## Calculated density and mean nearest-neighbour distance for crystals of space group P-6m2

For 9 crystals of space group P-6m2, the density and mean nearest-neighbour distance were calculated with vdW-DF-C09 in SIESTA and collected in the table below.

```
crystal    density (g/cm³)  mean nearest-neighbour distance (Å)
HfGaAu                14.0                                 2.70
TiTa                  10.9                                 2.87
Cr3Fe3Sn2              8.4                                 2.45
TiWO4                  7.3                                 2.02
ReWMo2S8               6.6                                 2.41
AlBSbN                 4.4                                 2.02
AlBAsN                 3.5                                 1.89
AlBAs2                 3.5                                 2.21
AlBPN                  2.4                                 1.85
```

The crystals with the larger mean nearest-neighbour distance generally also had the higher density. An exception was AlBAs2: its mean nearest-neighbour distance of 2.21 Å was larger than the 2.02 Å of TiWO4, yet its density, 3.5 g/cm³, was lower than that of TiWO4, 7.3 g/cm³. TiTa showed the largest mean nearest-neighbour distance in the table (2.87 Å), while the smallest mean nearest-neighbour distance, 1.85 Å, was found for AlBPN. The series AlBPN 1.85 Å, AlBAsN 1.89 Å, AlBSbN 2.02 Å showed the mean nearest-neighbour distance increasing steadily as one element moved down its group.